We calculated the formation energy, volume per atom, minimum direct gap and density of 17 crystals of three elements with LDA, using GPAW 26.7.0. The values are collected below.

| crystal | formation energy (eV/atom) | volume per atom (Å³) | minimum direct gap (eV) | density (g/cm³) |
|---|---|---|---|---|
| LuPdSb (half-Heusler) | -1.11 | 21.50 | 0.84 | 10.377 |
| TiPtGe (half-Heusler) | -0.90 | 16.88 | 1.81 | 10.351 |
| WMoTe4 (P-6m2) | -0.22 | 23.81 | 1.02 | 9.183 |
| AlBiO3 (R-3c) | -2.42 | 10.48 | 2.66 | 9.001 |
| LiPbF3 (cubic perovskite) | -2.73 | 10.98 | 3.67 | 8.204 |
| LuAsO4 (I4_1/amd) | -2.63 | 12.28 | 3.79 | 7.074 |
| LaNbO4 (P-4m2) | -3.20 | 11.97 | 2.03 | 6.838 |
| LaYSe3 (P3m1) | -1.87 | 26.46 | 1.54 | 5.833 |
| Cd2SeS (P3m1) | -0.61 | 25.32 | 0.52 | 5.507 |
| SrTiO3 (cubic perovskite) | -3.54 | 11.51 | 2.18 | 5.293 |
| K2Sn2Se5 (C2/c) | -0.72 | 27.97 | 0.98 | 4.686 |
| BaCO3 (C2/m) | -2.52 | 14.79 | 4.21 | 4.432 |
| Al2SeS (P-6m2) | -0.81 | 22.29 | 2.22 | 3.073 |
| NaGaS2 (I-42d) | -1.03 | 21.85 | 2.54 | 2.979 |
| Mg3ICl5 (P31m) | -1.97 | 23.48 | 4.64 | 2.963 |
| NaAlS2 (I4_1/amd) | -1.20 | 17.27 | 2.53 | 2.742 |
| K5SCl3 (P-62m) | -1.58 | 38.44 | 0.75 | 1.603 |

- The formation energy is highest for WMoTe4 and lowest for SrTiO3, with values of -0.22 eV/atom and -3.54 eV/atom.
- There is a general tendency for the volume per atom to be larger in crystals where the formation energy is higher.
- The tendency does not hold for TiPtGe and LaYSe3. With a formation energy of -0.90 eV/atom against -1.87 eV/atom, TiPtGe still has a volume per atom of 16.88 Å³, which is smaller than the 26.46 Å³ of LaYSe3.
- The mean formation energy is -2.86 eV/atom for the 5 crystals that contain oxygen and -1.23 eV/atom for all others.